The mean nearest-neighbour distance, product of resistivity and mean free path and Drude plasma energy given here for 17 crystals of two elements are calculated values (AM05, SIESTA).

```
crystal	mean nearest-neighbour distance (Å)	resistivity × mean free path (×10⁻¹⁶ Ω m²)	Drude plasma energy (eV)
ZrN (rock salt)	2.279	6.58	9.00
NbP (WC type)	2.523	38.55	2.30
Ta2C (CdI2 type)	2.175	22.68	3.62
CuPt (R-3m)	2.633	7.96	7.18
NbN (WC type)	2.218	55.90	1.69
YCu (CsCl type)	2.949	10.96	5.29
AgPd (P4/mmm)	2.781	9.27	6.87
TiAl (P4/mmm)	2.800	8.60	4.94
AlCu (R-3m)	2.587	7.75	8.21
YAu (CsCl type)	3.060	11.67	5.44
AlIn (P4/mmm)	3.024	5.62	12.01
HfN (rock salt)	2.251	6.50	9.45
MgAg (R-3m)	2.904	9.16	8.35
AlAg (R-3m)	2.779	8.70	8.07
MgAg (CsCl type)	2.854	9.15	8.55
AgBi2 (R-3m)	3.048	8.76	8.34
AlNi (CsCl type)	2.478	7.25	7.22
```

Crystals with a larger product of resistivity and mean free path tend to have a lower Drude plasma energy, although not without exception. An exception is MgAg (R-3m): its product of resistivity and mean free path is larger than that of CuPt (9.16 ×10⁻¹⁶ Ω m² against 7.96 ×10⁻¹⁶ Ω m²), yet its Drude plasma energy is higher (8.35 eV against 7.18 eV). With 55.90 ×10⁻¹⁶ Ω m², the product of resistivity and mean free path of NbN is the largest in the set. With 5.62 ×10⁻¹⁶ Ω m², that of AlIn is the smallest.